### Point defects in crystals that contain mercury: change in volume per atom and maximum gap near the Fermi level

The table holds calculated change in volume per atom and maximum gap near the Fermi level for 12 point defects in crystals that contain mercury. All runs used PBEsol in Quantum ESPRESSO 7.5.

```
crystal,crystal structure,defect,change in volume (%),max. gap near the Fermi level (eV)
Zn2BeHg3S6,Cm,8.33% I,6.84,0.4
Zn3HgSe2S2,Amm2,12.5% Sb,2.07,0.4
CdHgS2,P3m1,"Cl-doped, cell of 36 atoms",1.71,0.2
K2Hg3Ge2S8,C2,12.5% Cl,0.69,0.9
ZnHgS2,P3m1,"In-doped, cell of 32 atoms",0.43,0.2
Cd3HgS4,P-43m,"Ag-doped, cell of 32 atoms",-0.78,0.4
Cd2HgS3,I-4m2,"Al-doped, cell of 30 atoms",-0.88,0.5
Zn3HgTe4,Amm2,12.5% Sb,-0.89,0.3
Cs2Hg3S4,Ibam,25% Ba,-0.95,1.4
HgTe,P3_121,"As-doped, cell of 24 atoms",-1.79,0.3
Zn2HgTe2Se,I-4m2,"Li-doped, cell of 30 atoms",-1.87,0.4
MgZn3Hg2Te6,Cm,8.33% As,-2.20,0.3
```

The largest change in volume per atom in the table belongs to Zn2BeHg3S6 with 8.33% I, at 6.84 %, and the smallest to MgZn3Hg2Te6 with 8.33% As, at -2.20 %. I find no clear link between the change in volume per atom and the maximum gap near the Fermi level for these crystals. The crystals that contain sulfur, 8 in number, average 1.14 % in change in volume per atom, while the rest average -1.69 %.